Calculated maximum atomic spin moment and defect formation energy for point defects in crystals that contain cobalt

For 7 point defects in crystals that contain cobalt, the maximum atomic spin moment and defect formation energy were calculated with PBE. The calculations were done in Quantum ESPRESSO. The table shows the results.

| crystal | crystal structure | defect | max. spin moment of an atom (μB) | defect formation energy (eV) |
|---|---|---|---|---|
| Li2NbCo3O8 | P6_3mc | Li vacancy (site 1 of 2), cell of 27 atoms | 0.14 | 3.78 |
| Ti3Co20B6 | Fm-3m | B-on-Co antisite (14-fold site), cell of 29 atoms | 1.23 | 1.04 |
| ScCo2 | cubic Laves | Sc vacancy, cell of 23 atoms | 1.50 | 1.58 |
| Na5CoSO2 | P4/mmm | O vacancy, cell of 35 atoms | 1.68 | 5.72 |
| TiAl5CoMo | P4/mmm | Co-on-Al antisite (next to 8 Al and 4 Mo), cell of 32 atoms | 1.70 | 1.01 |
| CoRh | R-3m | Co-on-Rh antisite, cell of 32 atoms | 1.96 | −0.16 |
| Co23B6 | Fm-3m | B vacancy, cell of 28 atoms | 1.97 | 1.01 |

When the defect formation energy is higher, the maximum atomic spin moment is usually smaller. The trend does not hold for the O vacancy in Na5CoSO2 and the B-on-Co antisite in Ti3Co20B6. The O vacancy in Na5CoSO2 has a defect formation energy of 5.72 eV, while the B-on-Co antisite in Ti3Co20B6 has 1.04 eV. However, the O vacancy in Na5CoSO2 has a maximum atomic spin moment of 1.68 μB, which is larger than the 1.23 μB of the B-on-Co antisite in Ti3Co20B6.